With r2SCAN in GPAW 26.7.0, we calculate the outward shift of the neighbours, defect formation energy and maximum shift of a host atom of 10 carbon vacancies and list them below.

| crystal | crystal structure | defect | mean outward shift of neighbours (Å) | defect formation energy (eV) | max. shift of a host atom (Å) |
|---|---|---|---|---|---|
| Si5SnC6 | P31m | C vacancy (site 2 of 3), cell of 35 atoms | 0.021 | 5.372 | 0.03 |
| GeSiC2 | P-4m2 | C vacancy (next to 4 Si), cell of 31 atoms | -0.014 | 4.851 | 0.07 |
| SiC | P6_3mc | C vacancy (site 1 of 2), cell of 31 atoms | 0.037 | 4.791 | 0.06 |
| Ge3C | P-6m2 | C vacancy, cell of 31 atoms | 0.232 | 2.429 | 0.32 |
| Si5PbC6 | Pm | C vacancy (site 1 of 6), cell of 23 atoms | 0.187 | 2.153 | 0.56 |
| HfTa3C4 | Pm-3m | C vacancy (next to 2 Hf and 4 Ta), cell of 31 atoms | 0.097 | 0.972 | 0.13 |
| SnC | P6_3mc | C vacancy (site 2 of 2), cell of 31 atoms | -0.046 | 0.841 | 0.11 |
| Ta2VC3 | I4/mmm | C vacancy (next to 5 Ta and 1 V), cell of 29 atoms | 0.077 | 0.688 | 0.18 |
| Ge7C | P-43m | C vacancy, cell of 31 atoms | -0.124 | 0.171 | 0.12 |
| NbC | rock salt | C vacancy, cell of 31 atoms | 0.121 | -1.016 | 0.12 |

We find the largest maximum shift of a host atom for the C vacancy in Si5PbC6, at 0.56 Å, and the smallest maximum shift of a host atom for the C vacancy in Si5SnC6, at 0.03 Å. The outward shift of the neighbours and the maximum shift of a host atom mostly go up together in this table. Compare the C vacancy in SiC and the C vacancy in Ge7C. The outward shift of the neighbours of the C vacancy in SiC is larger, 0.037 Å against -0.124 Å, but its maximum shift of a host atom is smaller: 0.06 Å against 0.12 Å.